For 7 crystals of space group P3m1 that contain arsenic, the lattice parameter a and elastic constant C44 were calculated with LDA in CP2K. The results are given in the following table.

```
crystal       a (Å)  C44 (GPa)
In6As5P      4.2520         25
Al3BiSbAs    4.2431         28
In3AsP2      4.1772         28
Al3SbAsP     4.0413         35
Al3Ga3SbAs5  4.0345         37
Al3AsP2      3.8857         41
Ga3AsP2      3.8708         47
```

At 47 GPa, the elastic constant C44 of Ga3AsP2 is the highest in this set. That of In6As5P, at 25 GPa, is the lowest. The lattice parameter a tends to decrease as the elastic constant C44 increases. Crystals whose elastic constant C44 is higher mostly show a smaller lattice parameter a. Going down the group for the one changing element, the elastic constant C44 varies without a consistent direction: Al3AsP2 41 GPa, Ga3AsP2 47 GPa, In3AsP2 28 GPa.